The table lists the mean nearest-neighbour distance and density of 16 crystals of space group Pmmn, calculated with PET-OMAD-S in UPET. Unlike the other columns, the mean atomic mass comes from the formula, not from the calculations.

| crystal | mean nearest-neighbour distance (Å) | mean atomic mass (u) | density (g/cm³) |
|---|---|---|---|
| InAu3 | 2.899 | 176.43 | 16.4 |
| HfNbN2 | 2.212 | 74.85 | 11.4 |
| HfTaSi2 | 2.618 | 103.90 | 10.5 |
| Ni3Mo | 2.482 | 68.01 | 9.9 |
| Ni3Sn | 2.524 | 73.70 | 9.9 |
| ScTaInAs | 2.611 | 103.91 | 8.5 |
| YInN2 | 2.342 | 57.94 | 7.2 |
| Ag2GeO3 | 1.911 | 56.06 | 6.9 |
| CdSnSbI | 3.061 | 119.94 | 6.8 |
| CdSnSbBr | 3.031 | 108.20 | 6.6 |
| NiSi | 2.337 | 43.39 | 6.4 |
| CdSnSbCl | 3.009 | 97.08 | 6.2 |
| ScGaN2 | 2.127 | 35.67 | 5.7 |
| MgZnO2 | 2.111 | 30.42 | 5.3 |
| Cs3AuGe4 | 2.939 | 110.78 | 5.2 |
| CaMgO2 | 2.174 | 24.10 | 3.5 |

Of these, CdSnSbI has the largest mean nearest-neighbour distance (3.061 Å) and Ag2GeO3 the smallest mean nearest-neighbour distance (1.911 Å). Where the mean nearest-neighbour distance is larger, the mean atomic mass tends to be higher as well.

An exception: CdSnSbBr has a larger mean nearest-neighbour distance than InAu3 (3.031 Å against 2.899 Å), and still its mean atomic mass of 108.20 u is lower than that of InAu3, 176.43 u. Compare CaMgO2 with Ag2GeO3 as well. The mean nearest-neighbour distance of CaMgO2 is larger (2.174 Å versus 1.911 Å), while its mean atomic mass is lower (24.10 u versus 56.06 u), which is another exception. InAu3 and Cs3AuGe4 have nearly the same mean nearest-neighbour distance (2.899 Å and 2.939 Å), but their mean atomic mass differs clearly: 176.43 u against 110.78 u. The mean nearest-neighbour distance grows at every step along CdSnSbCl 3.009 Å, CdSnSbBr 3.031 Å, CdSnSbI 3.061 Å, where one element moves down its group.